This table covers ionisation energy, band gap and electron affinity for 12 films with (110) faces. The numbers come from calculations. They were run in VASP with rSCAN. These calculations used fixed structures. They had been relaxed earlier with PBE.

```
crystal      crystal structure                     film  ionisation energy (eV)  band gap (eV)  electron affinity (eV)
InN(110)           zinc blende                   14.3 Å                   5.445          0.415                     5.0
GaSb(110)          zinc blende                   13.2 Å                   4.749          0.592                     4.2
AlSb(110)          zinc blende                   19.8 Å                   5.104          0.902                     4.2
TiSnS4(110)               Imma                   10.2 Å                   6.585          1.058                     5.5
AlAs(110)                    –  10 Å, As at the surface                   5.659          1.109                     4.6
PbSe(110)            rock salt                    4.4 Å                   5.056          1.812                     3.2
CdS(110)           zinc blende                   12.6 Å                   6.332          1.858                     4.5
MgTe(110)          zinc blende                    6.9 Å                   5.980          2.648                     3.3
AgGaS2(110)              I-42d                    4.1 Å                   6.627          2.759                     3.9
CsI(110)             CsCl type                   16.5 Å                   5.230          3.944                     1.3
Na2BrF(110)             P4/mmm                   14.0 Å                   6.875          5.122                     1.8
LiBO2(110)               I-42d                    7.4 Å                   6.899          6.206                     0.7
```

Among these crystals, LiBO2(110) has the largest band gap. InN(110) has the smallest one. The band gap tends to go against the electron affinity. Crystals whose electron affinity is larger mostly have a band gap that is smaller. An exception is AlAs(110) compared with GaSb(110). Its electron affinity is larger: 4.6 eV versus 4.2 eV. Its band gap is larger: 1.109 eV versus 0.592 eV.